We have now calculated the density of states near the Fermi level and substitution energy for 13 silicon-doped crystals, using PBE in GPAW 26.7.0, and the results are collected in the table.

| crystal | crystal structure | defect | DOS within 0.4 eV of the Fermi level (states/eV per atom) | substitution energy (eV) |
|---|---|---|---|---|
| AlFe | CsCl type | Si-doped, cell of 32 atoms | 1.03 | -0.6 |
| Ti9WGe6 | Amm2 | Si-doped, cell of 32 atoms | 0.80 | -0.3 |
| TiTaAl4 | Imma | Si-doped, cell of 24 atoms | 0.49 | 0.1 |
| BaRu2As2 | I4/mmm | Si-doped, cell of 25 atoms | 0.41 | 0.2 |
| Al8Cu2PtIr | C222 | Si-doped, cell of 36 atoms | 0.39 | 0.4 |
| Ge5Sn3 | R3 | Si-doped, cell of 32 atoms | 0.37 | 0.2 |
| ZnAl | R-3m | Si-doped, cell of 32 atoms | 0.34 | 0.6 |
| KCu4As2 | R-3m | Si-doped, cell of 28 atoms | 0.30 | 0.7 |
| YCuAs2 | P4/nmm | Si-doped, cell of 32 atoms | 0.29 | 1.0 |
| Ge | Ia-3 | Si-doped, cell of 32 atoms | 0.21 | 0.3 |
| TaAlB4 | Pmmm | Si-doped, cell of 24 atoms | 0.20 | 2.1 |
| LiBe2GePb | P4/nmm | Si-doped, cell of 30 atoms | 0.18 | 0.0 |
| In2SbP | R3m | Si-doped, cell of 28 atoms | 0.13 | 1.3 |

Where the substitution energy is higher, the density of states near the Fermi level is usually lower. A case that breaks the pattern is Si-doped Al8Cu2PtIr next to Si-doped LiBe2GePb. Its substitution energy is higher, 0.4 eV compared with 0.0 eV, and still its density of states near the Fermi level is higher, 0.39 states/eV per atom compared with 0.18 states/eV per atom. The substitution energy is highest for Si-doped TaAlB4 and lowest for Si-doped AlFe, with values of 2.1 eV and -0.6 eV. We treat the defects as neutral, with energies given for exchange of atoms with the pure elements.